A table of volume per atom and density for crystals of three elements

Using Quantum ESPRESSO with PBE+D3(BJ), I calculated the volume per atom and density of 10 crystals of three elements, and these are the values. Only the mean atomic mass is not a calculated quantity here, since it follows from the formula.

\begin{tabular}{lrrr}
\hline
crystal & volume per atom (Å³) & density (g/cm³) & mean atomic mass (u) \\
\hline
AlBN2 (Amm2) & 10.8 & 2.54 & 16 \\
NaHS (P2\_1/m) & 16.3 & 1.90 & 19 \\
SrHCl (P4/nmm) & 19.0 & 3.61 & 41 \\
MgSnS2 (I4mm) & 21.1 & 4.08 & 52 \\
Ga2SeS2 (P-3m1) & 22.5 & 4.17 & 57 \\
CuAsCl4 (C2/m) & 22.9 & 3.39 & 47 \\
LiAlTe2 (R-3m) & 23.2 & 5.17 & 72 \\
ZnCd3Se4 (I-42m) & 23.4 & 6.37 & 90 \\
Ag4I3Cl (P3m1) & 29.4 & 5.99 & 106 \\
BiSbI6 (P312) & 41.4 & 5.48 & 137 \\
\hline
\end{tabular}

Broadly, the mean atomic mass rises with the density across the table, though not in every case. Compared with BiSbI6, ZnCd3Se4 has a higher density (6.37 g/cm³ against 5.48 g/cm³) and still a mean atomic mass that is lower (90 u against 137 u). More room per atom explains why BiSbI6 is less dense than ZnCd3Se4. Its volume per atom of 41.4 Å³, against 23.4 Å³, more than makes up for its heavier atoms. For the 3 crystals that contain sulfur, the density averages 3.38 g/cm³, while the others average 4.65 g/cm³.